## Ionisation energy, electron affinity and band gap of films with (10-10) faces

This table holds calculated values of the ionisation energy, electron affinity and band gap for 10 films with (10-10) faces. The calculations were done in SIESTA at the LDA level.

| crystal | crystal structure | film | ionisation energy (eV) | electron affinity (eV) | band gap (eV) |
|---|---|---|---|---|---|
| AlP(10-10) | wurtzite | 16.7 Å | 5.63 | 3.945 | 1.683 |
| InP(10-10) | wurtzite | 14.6 Å | 5.23 | 4.255 | 0.973 |
| Al2S3(10-10) | R-3c | 7.0 Å | 6.15 | 4.099 | 2.048 |
| Zn3TeSe2(10-10) | – | 10 Å, Te at the surface | 5.21 | 3.999 | 1.213 |
| K2BrCl(10-10) | R-3m | 7.6 Å | 4.94 | 2.123 | 2.818 |
| ZnO(10-10) | wurtzite | 8.4 Å | 6.17 | 4.931 | 1.240 |
| MgZnSe2(10-10) | P6_3mc | 7.2 Å | 6.10 | 4.065 | 2.035 |
| CaMgS2(10-10) | R-3m | 5.6 Å | 4.53 | 2.415 | 2.113 |
| GeSn(10-10) | wurtzite | 7.4 Å, H-capped | 4.56 | 3.629 | 0.928 |
| ZnSe(10-10) | – | 10 Å, Se at the surface | 6.12 | 4.316 | 1.807 |

For the ionisation energy, the two extremes are ZnO(10-10), at 6.17 eV, and CaMgS2(10-10), at 4.53 eV. There is a general tendency for the electron affinity to be larger in crystals whose ionisation energy is higher. Compare MgZnSe2(10-10) with InP(10-10). Although the ionisation energy of MgZnSe2(10-10) (6.10 eV) is higher than that of InP(10-10) (5.23 eV), the electron affinity of MgZnSe2(10-10) (4.065 eV) is smaller than that of InP(10-10) (4.255 eV). Although CaMgS2(10-10) and GeSn(10-10) share nearly the same ionisation energy, 4.53 eV and 4.56 eV, they differ clearly in electron affinity, which is 2.415 eV for CaMgS2(10-10) and 3.629 eV for GeSn(10-10).